For 15 crystals of space group P6_3mc, I computed the elastic constant C44, longitudinal speed of sound and formation energy with VASP 6.6.1 at the PBEsol level, and the results are collected in the following table. The column of mean atomic masses is derived from the formulas alone.

\begin{tabular}{lrrrr}
\hline
crystal & C44 (GPa) & longitudinal speed of sound (km/s) & formation energy (eV/atom) & mean atomic mass (u) \\
\hline
LiCSN & 3.3 & 4.15 & -0.3517 & 16.3 \\
NaCdP & 6.8 & 3.84 & -0.2410 & 55.5 \\
HgCdTe2 & 11.6 & 2.95 & -0.2547 & 142.1 \\
MgZnCdTe3 & 11.9 & 3.46 & -0.5105 & 97.5 \\
Hg2SeS & 12.2 & 3.09 & -0.1778 & 128.1 \\
LiMgSb & 15.0 & 3.97 & -0.4990 & 51.0 \\
MgZnSe2 & 15.8 & 4.39 & -0.9209 & 61.9 \\
Zn2HgTe3 & 16.1 & 3.31 & -0.2857 & 119.0 \\
BeAgSb & 17.4 & 3.60 & 0.1739 & 79.5 \\
Ga2InSb3 & 20.1 & 3.75 & -0.0682 & 103.3 \\
ZnSe & 24.4 & 4.40 & -0.6639 & 72.2 \\
BeHgS2 & 27.5 & 4.28 & -0.4884 & 68.4 \\
Ga4SbP3 & 36.7 & 5.36 & -0.2860 & 61.7 \\
ZnBeS2 & 38.9 & 6.50 & -0.9049 & 34.6 \\
AlInCO & 66.1 & 7.03 & -0.6676 & 42.5 \\
\hline
\end{tabular}

Among these crystals, the elastic constant C44 reaches its maximum of 66.1 GPa for AlInCO and its minimum of 3.3 GPa for LiCSN. Crystals with a higher elastic constant C44 mostly have a higher longitudinal speed of sound as well. The tendency does not hold for Zn2HgTe3 and LiCSN. The elastic constant C44 is 16.1 GPa for Zn2HgTe3 and 3.3 GPa for LiCSN, so it is higher for Zn2HgTe3, whereas the longitudinal speed of sound of Zn2HgTe3 (3.31 km/s) is lower than that of LiCSN (4.15 km/s). Of the crystals in the table, 3 contain cadmium. Their mean elastic constant C44 is 10.1 GPa, compared with 24.5 GPa for the remaining ones.